We calculated the volume per atom and density for 10 crystals of two elements using PBE+rVV10 in VASP 6.6.1, and the results are gathered in the table. The mean atomic mass column is derived from the formula and is not a computed property.

```
crystal,structure,mean atomic mass (u),volume per atom (Å³),density (g/cm³)
ZnSe,zinc blende,72,23.2,5.155
HgS,zinc blende,116,26.5,7.297
SiC,zinc blende,20,10.4,3.186
CdO,rock salt,64,13.4,7.927
TaS2,P6_3/mmc,82,19.6,6.921
ZnCu,CsCl type,64,12.8,8.382
InAs,zinc blende,95,29.2,5.403
GaP,wurtzite,50,20.6,4.057
HfO2,rutile,70,12.6,9.254
LaTe,rock salt,133,33.6,6.588
```

In this table the volume per atom and the density show no clear relation to each other. Mean atomic mass in u, divided by volume per atom in Å³, and multiplied by 1.6605: that is the density in g/cm³. Of all entries, HfO2 has the highest density (9.254 g/cm³) and SiC has the lowest density (3.186 g/cm³).